# Calculated maximum atomic spin moments of crystals that contain platinum

Using VASP, r2SCAN calculations were carried out for 18 crystals that contain platinum. The table holds their calculated maximum atomic spin moments. All structures were taken from prior relaxations with PBE+U. The mean atomic mass column followed directly from each formula and was not calculated.

```json
[
  {"crystal": "Li2MnPtF7 (Imma)", "mean atomic mass (u)": 36.1, "max. spin moment of an atom (μB)": 4.6},
  {"crystal": "Li2MnPtO4 (P2/c)", "mean atomic mass (u)": 41.0, "max. spin moment of an atom (μB)": 4.5},
  {"crystal": "MnAgPtF6 (Cc)", "mean atomic mass (u)": 52.4, "max. spin moment of an atom (μB)": 4.5},
  {"crystal": "Mn6PtGe2O9 (Fm-3m)", "mean atomic mass (u)": 45.2, "max. spin moment of an atom (μB)": 4.4},
  {"crystal": "SrMn3Pt4O12 (Im-3)", "mean atomic mass (u)": 61.2, "max. spin moment of an atom (μB)": 4.2},
  {"crystal": "Ca3CrPtO6 (C2/c)", "mean atomic mass (u)": 42.1, "max. spin moment of an atom (μB)": 3.6},
  {"crystal": "Sr3CrPtO6 (C2/c)", "mean atomic mass (u)": 55.1, "max. spin moment of an atom (μB)": 3.6},
  {"crystal": "MnNiPt2O6 (Pbam)", "mean atomic mass (u)": 60.0, "max. spin moment of an atom (μB)": 3.4},
  {"crystal": "Cr7PtO12 (R-3)", "mean atomic mass (u)": 37.6, "max. spin moment of an atom (μB)": 3.1},
  {"crystal": "K3FePtO4 (Cmcm)", "mean atomic mass (u)": 48.0, "max. spin moment of an atom (μB)": 2.8},
  {"crystal": "CsCoPtF5 (Imma)", "mean atomic mass (u)": 60.2, "max. spin moment of an atom (μB)": 2.8},
  {"crystal": "Cr2NiPtO6 (Cmmm)", "mean atomic mass (u)": 45.4, "max. spin moment of an atom (μB)": 2.7},
  {"crystal": "Sr3CoPtO6 (Cc)", "mean atomic mass (u)": 55.7, "max. spin moment of an atom (μB)": 2.6},
  {"crystal": "Ba3CoPtO6 (C2/c)", "mean atomic mass (u)": 69.3, "max. spin moment of an atom (μB)": 2.6},
  {"crystal": "V3Ag2PtO8 (Cmc2_1)", "mean atomic mass (u)": 49.4, "max. spin moment of an atom (μB)": 1.8},
  {"crystal": "LiNiPtF6 (P4_2nm)", "mean atomic mass (u)": 41.6, "max. spin moment of an atom (μB)": 1.8},
  {"crystal": "Sr7NiPt2O12 (R32)", "mean atomic mass (u)": 57.0, "max. spin moment of an atom (μB)": 1.6},
  {"crystal": "V2Cu2PtO7 (Imma)", "mean atomic mass (u)": 44.7, "max. spin moment of an atom (μB)": 0.0}
]
```

Sorting by the maximum atomic spin moment did not bring the mean atomic mass into any clear order here. Averaged over the 6 crystals that contain manganese, the maximum atomic spin moment was 4.3 μB, against 2.4 μB for the rest.